We ran r2SCAN calculations in VASP 6.6.1 for 15 crystals of space group R3m that contain nitrogen. The table gives the resulting minimum direct gap and effective electron mass for each of them. We took structures that had already been relaxed with PBEsol.

| crystal | minimum direct gap (eV) | electron mass (mₑ) |
|---|---|---|
| AlBN2 | 4.540 | 0.42 |
| AlB4N5 | 4.454 | 0.50 |
| Al6GaN7 | 3.824 | 0.39 |
| ScAlN2 | 3.623 | 1.81 |
| ScAl2InN4 | 2.901 | 0.62 |
| YSc2In2N5 | 2.147 | 0.58 |
| YSc3In3N7 | 2.005 | 0.49 |
| YSc2InN4 | 1.954 | 0.43 |
| ScInN2 | 1.731 | 0.22 |
| YSc3Ga3N7 | 1.718 | 0.41 |
| ScAl2In2N5 | 1.586 | 0.24 |
| B2PN | 1.543 | 0.40 |
| AlBAsN | 1.007 | 0.35 |
| MgGeN2 | 0.568 | 0.15 |
| InBPN | 0.305 | 0.16 |

Among these crystals, ScAlN2 has the largest effective electron mass, at 1.81 mₑ, while MgGeN2 has the smallest effective electron mass, at 0.15 mₑ. As a rule, though not without exceptions, a crystal with a larger effective electron mass in this table also has a larger minimum direct gap. An exception to this trend shows up with ScAl2InN4 and AlBN2. Although ScAl2InN4 has the larger effective electron mass of the two (0.62 mₑ against 0.42 mₑ), its minimum direct gap is smaller, at 2.901 eV against 4.540 eV. YSc3In3N7 and Al6GaN7 break the pattern as well: YSc3In3N7 has the larger effective electron mass (0.49 mₑ against 0.39 mₑ), yet its minimum direct gap is smaller than that of Al6GaN7 (2.005 eV against 3.824 eV).